This table contains 11 films with (100) faces that contain nitrogen. For each, the surface energy and mean nearest-neighbour distance were calculated with SevenNet-0 in SevenNet 0.13.0.

| crystal | crystal structure | film | surface energy (J/m²) | mean nearest-neighbour distance (Å) |
|---|---|---|---|---|
| Sc3Al2N5(100) | C2/m | 4.4 Å | 2.6 | 1.953 |
| Zr6CN5(100) | C2/m | 4.9 Å | 2.3 | 2.227 |
| GaAlN2(100) | P-4m2 | 11.0 Å | 1.9 | 1.895 |
| Hf4CN(100) | Cmmm | 7.6 Å | 1.9 | 2.205 |
| Ti2Mo2CN(100) | Imm2 | 8.4 Å | 1.8 | 2.049 |
| VWN2(100) | Imm2 | 8.5 Å | 1.8 | 2.016 |
| HfNF(100) | Pmn2_1 | 5.0 Å | 1.7 | 1.970 |
| ZrHfN(100) | Cmmm | 15.0 Å | 1.6 | 2.219 |
| YInN2(100) | P4/nmm | 6.9 Å | 1.4 | 2.249 |
| In5AsP2N2(100) | I-4m2 | 5.9 Å | 0.5 | 2.332 |
| ScB2N3(100) | C2/m | 15.9 Å | 0.5 | 1.570 |

Ordering the crystals by mean nearest-neighbour distance gives no recognisable order in the surface energy. The mean nearest-neighbour distance is largest for In5AsP2N2(100), at 2.332 Å, and smallest for ScB2N3(100), at 1.570 Å.